## Table of electron affinity, ionisation energy and band gap for films with (001) faces

We calculate the electron affinity, ionisation energy and band gap of 7 films with (001) faces with PBE, using SIESTA, and collect the results in the table below. We relax the crystal structures with PBEsol before these calculations.

| crystal | crystal structure | film | electron affinity (eV) | ionisation energy (eV) | band gap (eV) |
|---|---|---|---|---|---|
| YScInN3(001) | – | 10 Å, Y at the surface | 1.82 | 2.5 | 0.63 |
| KAgSiO3(001) | C2/c | 7.5 Å | 2.65 | 5.0 | 2.39 |
| TiO2(001) | I4_1/amd | 12.0 Å | 4.56 | 5.9 | 1.39 |
| Al4GeO8(001) | C2/m | 22.7 Å | 4.58 | 6.6 | 2.05 |
| SiO2(001) | rutile | 8.1 Å | 4.35 | 6.7 | 2.36 |
| WPbO4(001) | I4_1/a | 11.9 Å | 3.98 | 6.9 | 2.93 |
| ZnSnO3(001) | C2/m | 22.6 Å | 5.82 | 7.5 | 1.70 |

ZnSnO3(001) shows the highest ionisation energy in the table, at 7.5 eV, while YScInN3(001) has the lowest, at 2.5 eV. The table shows a tendency for electron affinity and ionisation energy to rise together. The tendency does not hold for TiO2(001) and WPbO4(001). With 4.56 eV against 3.98 eV, TiO2(001) has the larger electron affinity, yet its ionisation energy (5.9 eV) is lower than that of WPbO4(001) (6.9 eV).